Table of band gaps for crystals that contain iodine

The table lists the band gaps of 13 crystals that contain iodine, calculated with r2SCAN in VASP. Before the properties were calculated, each structure had been relaxed at the PBE level. The mean atomic mass was not calculated but followed directly from the formula of each crystal.

| crystal | structure | mean atomic mass (u) | band gap (eV) |
|---|---|---|---|
| K2INO8 | I-4m2 | 29 | 0.000 |
| Na4PI2N | P3m1 | 49 | 0.000 |
| NiHI | P6_3/mmc | 62 | 0.000 |
| Fe2SeI2O | P4mm | 77 | 0.000 |
| Ag5PS4I2 | Amm2 | 79 | 1.578 |
| In2AgAuI2N2 | C2 | 102 | 0.156 |
| Ba2I2O | Cmmm | 109 | 3.086 |
| Cs2Sn2I3Br3 | Pmmm | 112 | 0.561 |
| InAuIN | I2_12_12_1 | 113 | 0.311 |
| BiSI | Pnma | 123 | 2.171 |
| CsSnI3 | Pnma | 126 | 2.349 |
| LaI3 | P6_3/m | 130 | 2.620 |
| Cs2Au2I5Br | Fmm2 | 137 | 0.742 |

A mean band gap of 0.117 eV was found for the 4 crystals that contain nitrogen, against 1.456 eV for the others. Crystals with a higher mean atomic mass generally had a larger band gap, although the trend was not strict. The trend was broken by Cs2Au2I5Br and Ba2I2O: although the mean atomic mass was higher for Cs2Au2I5Br (137 u) than for Ba2I2O (109 u), the band gap of Cs2Au2I5Br was smaller, at 0.742 eV against 3.086 eV. An additional deviation was observed between InAuIN and Ag5PS4I2. Compared with Ag5PS4I2, InAuIN showed a higher mean atomic mass (113 u against 79 u), while its band gap was smaller (0.311 eV against 1.578 eV).